We start from 18 films that contain tantalum. For each of them the table gives the work function and density of states near the Fermi level, calculated at the PBEsol level with Quantum ESPRESSO.

```
crystal	crystal structure	film	work function (eV)	DOS within 0.2 eV of the Fermi level (states/eV per atom)
ScTaAl2(100)	Pmn2_1	5.7 Å	3.519	0.895
TiTa2W3(100)	–	10 Å, Ti at the surface	3.844	1.223
ScTaPt2(010)	Amm2	7.3 Å	4.063	0.683
TaMo4(0001)	R-3m	18.2 Å	4.064	0.678
TaWMo(100)	Fmm2	7.9 Å	4.167	0.983
TaCrC2(10-10)	R-3m	3.6 Å	4.262	0.628
TaCu(10-10)	R-3m	4.0 Å	4.270	0.899
TaWSi4(100)	C2/m	16.0 Å	4.312	0.422
TaSiGe(0001)	P3_212	8.9 Å	4.328	0.703
TaW2C3(11-20)	P-6m2	4.4 Å	4.443	0.746
TaNb3Mo2(11-20)	P-3m1	4.6 Å	4.531	1.302
Ta2Nb3N5(11-20)	–	7 Å, Ta at the surface	4.537	0.553
Ta2W2Mo3(110)	C2/m	13.1 Å	4.556	0.687
Ta2AlCu(110)	Pmmm	9.2 Å	4.687	0.795
TaW2Mo(001)	C2/c	9.0 Å	4.745	0.679
Ta2NbC3(10-11)	P-62m	10.0 Å	4.802	0.384
Ta2W3(010)	Fmmm	6.8 Å	4.920	0.958
TaW3(010)	Cmmm	6.8 Å	4.938	0.861
```

Of the crystals in the table, TaNb3Mo2(11-20) has the highest density of states near the Fermi level, 1.302 states/eV per atom, and Ta2NbC3(10-11) has the lowest, 0.384 states/eV per atom. Knowing the work function of a crystal here tells us little about its density of states near the Fermi level. TaCu(10-10) (4.270 eV) and TaWSi4(100) (4.312 eV) are close in work function, yet they stand well apart in density of states near the Fermi level, at 0.899 states/eV per atom and 0.422 states/eV per atom. Averaged over the 3 crystals that contain carbon, the density of states near the Fermi level is 0.586 states/eV per atom. For the remaining crystals the average is 0.821 states/eV per atom.